The electron affinity and band gap of 12 films with (11-20) faces were calculated with r2SCAN, using VASP, and are collected in the table. Geometries were taken from a prior relaxation with PBEsol.

| crystal | crystal structure | film | electron affinity (eV) | band gap (eV) |
|---|---|---|---|---|
| CsK3Tl2Br6(11-20) | – | 7 Å, Tl at the surface | 2.10 | 3.826 |
| MgSe(11-20) | wurtzite | 10.5 Å | 3.10 | 3.487 |
| MgZnSeS(11-20) | R3m | 8.0 Å | 3.26 | 3.033 |
| MgGaInO4(11-20) | R3m | 6.7 Å | 4.02 | 2.324 |
| AgInTe2(11-20) | R-3m | 4.2 Å | 3.52 | 2.046 |
| LiInO2(11-20) | R-3m | 6.4 Å | 3.78 | 1.986 |
| Ga2In3As2P3(11-20) | R3m | 4.1 Å | 3.59 | 1.973 |
| SiSn(11-20) | P3m1 | 6.4 Å, H-capped | 3.19 | 1.680 |
| Ga2AsN(11-20) | P3m1 | 7.1 Å | 4.29 | 0.851 |
| SrZn2Sb2(11-20) | P-3m1 | 6.7 Å | 3.21 | 0.665 |
| Al5As2P3(11-20) | R3m | 5.9 Å | 5.13 | 0.555 |
| GaInBiAs(11-20) | R3m | 6.6 Å | 4.36 | 0.260 |

The smallest electron affinity in the table is that of CsK3Tl2Br6(11-20) (2.10 eV), and the largest electron affinity is that of Al5As2P3(11-20) (5.13 eV). Across the table, electron affinity and band gap tend to run in opposite directions: crystals with a larger electron affinity mostly have a smaller band gap.

Comparing MgGaInO4(11-20) with SrZn2Sb2(11-20) gives a counterexample. The electron affinity of MgGaInO4(11-20) (4.02 eV) exceeds that of SrZn2Sb2(11-20) (3.21 eV), while the band gap of MgGaInO4(11-20) (2.324 eV) is larger than that of SrZn2Sb2(11-20) (0.665 eV). AgInTe2(11-20) and SiSn(11-20) do not follow the tendency either. The electron affinity of AgInTe2(11-20) (3.52 eV) is larger than that of SiSn(11-20) (3.19 eV), and the band gap of AgInTe2(11-20) (2.046 eV) is nevertheless larger than that of SiSn(11-20) (1.680 eV). Separating the 4 crystals that contain arsenic from the others gives mean electron affinity values of 4.34 eV and 3.27 eV, respectively.